The following surface energy and mean nearest-neighbour distance of 11 films that contain scandium were calculated with LAMMPS at the rigid-ion Morse level.

```
crystal           crystal structure    film  surface energy (J/m²)  mean nearest-neighbour distance (Å)
Ba3Sc2O6(101)                I4/mmm  12.1 Å                   0.88                                 2.24
GdScO3(100)                    Pnma   8.7 Å                   1.44                                 2.12
Sc2O3(100)                     C2/m  16.9 Å                   1.71                                 2.08
CaSc2ZrO6(010)               P2_1/c  10.3 Å                   1.24                                 2.06
CuScO2(11-20)              P6_3/mmc   6.5 Å                   1.13                                 1.92
MgSc2GeO6(010)               P2_1/c   8.0 Å                   1.83                                 1.91
ScAlCu2O4(11-20)              P-3m1   7.5 Å                   1.09                                 1.88
ScZnAlO4(11-20)                 R3m   4.9 Å                   1.00                                 1.86
ScAlO3(11-20)                   R3c   7.7 Å                   2.14                                 1.83
Sc2TiSiO7(010)                   Cm  13.1 Å                   1.51                                 1.75
Sc2Si2O7(110)                  C2/m   5.0 Å                   1.20                                 1.68
```

Among these crystals, the highest surface energy belongs to ScAlO3(11-20) and the lowest surface energy to Ba3Sc2O6(101). No clear link between mean nearest-neighbour distance and surface energy appears among these crystals. Similar mean nearest-neighbour distances (1.92 Å for CuScO2(11-20), 1.91 Å for MgSc2GeO6(010)) come here with clearly different surface energies, 1.13 J/m² and 1.83 J/m².